Calculated band gap and formation energy for crystals of space group Cmcm that contain phosphorus

Let us work through a set of 6 crystals of space group Cmcm that contain phosphorus. Their band gap and formation energy were calculated with SIESTA 5.4.2 at the PBEsol level and are listed below.

```
crystal  band gap (eV)  formation energy (eV/atom)
CaAgPO4            2.0                       −2.23
SrAgPO4            2.0                       −2.20
MgAgPO4            1.9                       −2.02
FePO4              0.0                       −1.80
CdAgPO4            0.9                       −1.53
K4P3               0.0                       −0.46
```

Here the two properties run against each other: where the band gap is larger, the formation energy is usually lower. Compare CdAgPO4 and FePO4. CdAgPO4 has the larger band gap, 0.9 eV against 0.0 eV. But its formation energy, −1.53 eV/atom, is higher than the −1.80 eV/atom of FePO4.

Whether every crystal here can actually be made is not something these calculations show. Some of them are known only on paper.